Calculated maximum shift of a host atom and gap between filled and empty levels of zinc interstitials in crystals that contain oxygen

This table gives calculated maximum shift of a host atom and gap between filled and empty levels for 6 zinc interstitials in crystals that contain oxygen. The method is PBEsol, and the calculations were done in the unnamed code.

<table>
<tr><th>crystal</th><th>crystal structure</th><th>defect</th><th>max. shift of a host atom (Å)</th><th>gap between filled and empty levels (eV)</th></tr>
<tr><td>CaZnO2</td><td>P3m1</td><td>Zn interstitial, cell of 37 atoms</td><td>2.10</td><td>1.167</td></tr>
<tr><td>In2CdO4</td><td>spinel</td><td>Zn interstitial, cell of 29 atoms</td><td>1.51</td><td>0.000</td></tr>
<tr><td>ZnO</td><td>P4_2/mnm</td><td>Zn interstitial, +3% biaxial strain in the (001) plane, cell of 33 atoms</td><td>1.44</td><td>0.052</td></tr>
<tr><td>Mg2ZnCdO4</td><td>P3m1</td><td>Zn interstitial, cell of 33 atoms</td><td>1.26</td><td>0.479</td></tr>
<tr><td>ScZnAlO4</td><td>R3m</td><td>Zn interstitial, cell of 29 atoms</td><td>0.37</td><td>1.269</td></tr>
<tr><td>MgZnCdO3</td><td>Cm</td><td>Zn interstitial, cell of 37 atoms</td><td>0.34</td><td>0.000</td></tr>
</table>

The 3 crystals that contain cadmium have a mean gap between filled and empty levels of 0.160 eV. For the others, the mean is 0.829 eV. The gap between filled and empty levels and the maximum shift of a host atom show no clear relation in this table.